Listed below are 7 crystals that contain phosphorus with their band gap, maximum zone-centre phonon frequency without LO shift and volume per atom, calculated in VASP at the r2SCAN level.

| crystal | band gap (eV) | max. phonon at Γ, no LO shift (cm⁻¹) | volume per atom (Å³) |
|---|---|---|---|
| KIn3P2Te2 (P-4m2) | 0.593 | 306.8 | 33.64 |
| In3SbAsP (Cm) | 0.000 | 305.4 | 29.58 |
| InP (wurtzite) | 1.111 | 332.2 | 25.72 |
| Al3InP4 (I-42m) | 2.013 | 448.1 | 21.63 |
| In3BiP2 (I-4m2) | 0.000 | 298.3 | 29.52 |
| Ga4Sb2AsP (I-4) | 0.897 | 342.1 | 24.87 |
| SrAl2P2 (P6_3/mmc) | 0.373 | 442.6 | 22.77 |

The maximum zone-centre phonon frequency without LO shift and the band gap tend to rise together: where the maximum zone-centre phonon frequency without LO shift is higher, the band gap is mostly larger as well. SrAl2P2 and InP depart from this tendency. The maximum zone-centre phonon frequency without LO shift of SrAl2P2 is higher (442.6 cm⁻¹ against 332.2 cm⁻¹), but its band gap is smaller (0.373 eV against 1.111 eV). For Al3InP4 and SrAl2P2, the maximum zone-centre phonon frequency without LO shift nearly coincides (448.1 cm⁻¹, 442.6 cm⁻¹), while the band gap separates them (2.013 eV, 0.373 eV). Not all of these crystals are necessarily possible to make. Calculations of this type cannot decide that, and some exist only on paper.